The following table contains the work function and surface energy of 12 films with (010) faces. These values were obtained by calculation with PBEsol, run in Quantum ESPRESSO.

```
crystal,crystal structure,film,work function (eV),surface energy (J/m²)
VCoSi(010),Pnma,7.0 Å,4.802,3.341
ZrTiN2(010),C2/m,6.2 Å,3.134,2.880
HfTiN(010),Cmmm,14.9 Å,3.634,2.852
ZrHfPdPtSi2(010),Pmc2_1,15.1 Å,3.693,2.528
CoPtSi2(010),Pmc2_1,17.7 Å,4.806,2.371
NiPtGe2(010),Pmc2_1,17.9 Å,4.796,1.911
Nb2CN(010),Pmmn,6.6 Å,3.420,1.630
Nb2CrCN2(010),Imm2,8.6 Å,3.536,1.360
TaNbW2O8(010),Cmm2,3.5 Å,5.155,1.269
PdSnS(010),Pca2_1,12.2 Å,4.148,1.073
Y2AlSi2Sn(010),C2/m,8.3 Å,3.689,1.051
Li2CuO2(010),Immm,3.7 Å,2.742,0.674
```

Knowing the surface energy of a crystal in this table gave little indication of its work function. Of the crystals in the table, VCoSi(010) had the highest surface energy, at 3.341 J/m², and Li2CuO2(010) the lowest, at 0.674 J/m².